Listed are 8 films with (001) faces with their mean nearest-neighbour distance and surface energy, as calculated with PET-OMat-S in UPET 0.3.1.

| crystal | crystal structure | film | mean nearest-neighbour distance (Å) | surface energy (J/m²) |
|---|---|---|---|---|
| MnSi(001) | P2_13 | 9.1 Å | 2.337 | 2.1 |
| FeAs4(001) | C2/c | 20.7 Å | 2.340 | 0.5 |
| NiGe(001) | Pnma | 5.7 Å | 2.350 | 1.2 |
| FeSb2(001) | Pnnm | 7.8 Å | 2.507 | 0.9 |
| Mn2Ru3(001) | Immm | 6.6 Å | 2.536 | 2.7 |
| ZrVSi(001) | P4/nmm | 14.5 Å | 2.603 | 1.6 |
| WGe2(001) | I4/mmm | 4.1 Å | 2.687 | 1.3 |
| TiAu4(001) | I4/m | 5.9 Å | 2.821 | 1.4 |

Surface energy and mean nearest-neighbour distance are not clearly related in these crystals. The surface energy ranges from 0.5 J/m² for FeAs4(001) to 2.7 J/m² for Mn2Ru3(001).